This table contains 8 crystals that contain oxygen together with their effective electron mass, effective hole mass, mean nearest-neighbour distance and minimum direct gap. None of the values were taken from elsewhere, since I calculated all of them with vdW-DF-C09 in SIESTA.

```json
[
  {"crystal": "VInSi2O8", "structure": "I-4m2", "electron mass (mₑ)": 1.947, "hole mass (mₑ)": 2.1, "mean nearest-neighbour distance (Å)": 1.711, "minimum direct gap (eV)": 1.204},
  {"crystal": "LiSiNO", "structure": "Pca2_1", "electron mass (mₑ)": 0.479, "hole mass (mₑ)": 2.0, "mean nearest-neighbour distance (Å)": 1.732, "minimum direct gap (eV)": 5.586},
  {"crystal": "Hf2SiGeO8", "structure": "C2/m", "electron mass (mₑ)": 0.380, "hole mass (mₑ)": 1.7, "mean nearest-neighbour distance (Å)": 1.880, "minimum direct gap (eV)": 1.366},
  {"crystal": "MgHgO2", "structure": "R-3m", "electron mass (mₑ)": 0.417, "hole mass (mₑ)": 1.3, "mean nearest-neighbour distance (Å)": 2.026, "minimum direct gap (eV)": 2.195},
  {"crystal": "Mg3ZnO4", "structure": "C2/m", "electron mass (mₑ)": 0.303, "hole mass (mₑ)": 1.2, "mean nearest-neighbour distance (Å)": 2.113, "minimum direct gap (eV)": 3.653},
  {"crystal": "Ba2SrTi3O9", "structure": "Cm", "electron mass (mₑ)": 0.701, "hole mass (mₑ)": 1.1, "mean nearest-neighbour distance (Å)": 2.080, "minimum direct gap (eV)": 2.247},
  {"crystal": "La2MoO6", "structure": "P-31m", "electron mass (mₑ)": 0.771, "hole mass (mₑ)": 1.1, "mean nearest-neighbour distance (Å)": 2.048, "minimum direct gap (eV)": 1.607},
  {"crystal": "CaZn2CdO4", "structure": "Amm2", "electron mass (mₑ)": 0.210, "hole mass (mₑ)": 0.6, "mean nearest-neighbour distance (Å)": 2.024, "minimum direct gap (eV)": 0.860}
]
```

- Of all the crystals in the table, Mg3ZnO4 has the largest mean nearest-neighbour distance (2.113 Å) and VInSi2O8 the smallest (1.711 Å).
- The mean nearest-neighbour distance and the effective hole mass mostly move in opposite directions: when the mean nearest-neighbour distance is larger, the effective hole mass is usually smaller.
- An example that breaks the pattern is Mg3ZnO4 compared with CaZn2CdO4. Its mean nearest-neighbour distance (2.113 Å) is larger than that of CaZn2CdO4 (2.024 Å), and still its effective hole mass (1.2 mₑ) is larger than the 0.6 mₑ of CaZn2CdO4.
- The mean nearest-neighbour distance is almost equal for MgHgO2 (2.026 Å) and CaZn2CdO4 (2.024 Å). Their effective hole mass, however, differs clearly: 1.3 mₑ for MgHgO2 and 0.6 mₑ for CaZn2CdO4.